## Mean nearest-neighbour distance, electronic permittivity and static permittivity for a set of crystals that contain phosphorus

Listed below are the calculated mean nearest-neighbour distance, electronic permittivity and static permittivity of 6 crystals that contain phosphorus. The calculations were done with r2SCAN in the unnamed code.

```
crystal       structure  mean nearest-neighbour distance (Å)  electronic relative permittivity  static relative permittivity
BP          zinc blende                                1.964                               8.7                          8.83
LiZnPS4             I-4                                2.147                               4.5                          7.26
Mg2SiGeP4           I-4                                2.335                               8.1                         10.41
GaAlP2            P-4m2                                2.367                               8.3                         10.46
AlGa3AsP3            Cm                                2.371                               9.2                         11.28
Al3Ga2AsP4          R3m                                2.375                               8.3                         10.48
```

Looking down the table, one sees that the static permittivity mostly follows the mean nearest-neighbour distance: crystals with a larger mean nearest-neighbour distance usually have a higher static permittivity. The trend does not hold for LiZnPS4 and BP. Although LiZnPS4 has the larger mean nearest-neighbour distance of the two (2.147 Å against 1.964 Å), its static permittivity is lower than that of BP (7.26 against 8.83). The largest mean nearest-neighbour distance in the table belongs to Al3Ga2AsP4, with 2.375 Å, and the smallest mean nearest-neighbour distance to BP, with 1.964 Å.